# Results for crystals of space group P-3c1: lattice parameter a and formation energy

This table collects calculated values of lattice parameter a and formation energy for 9 crystals of space group P-3c1. The calculations used PBE+U as implemented in VASP.

| crystal | a (Å) | formation energy (eV/atom) |
|---|---|---|
| Nb2Fe2Hg2O9 | 5.26 | -1.964 |
| Nb2Zn2Ni2O9 | 5.23 | -2.211 |
| Zn2Fe2Ir2O9 | 5.21 | -1.406 |
| Fe4W2O9 | 5.20 | -1.606 |
| V2Mn2Fe2O9 | 5.17 | -2.093 |
| Ta2Ni4O9 | 5.15 | -2.232 |
| Mg2Co2Ir2O9 | 5.12 | -1.700 |
| V2Co4O9 | 5.09 | -1.784 |
| V4Cu2O9 | 5.06 | -2.019 |

Among these crystals, Zn2Fe2Ir2O9 reaches the highest formation energy. The crystal with the lowest formation energy is Ta2Ni4O9. In these data, the lattice parameter a and the formation energy appear unrelated.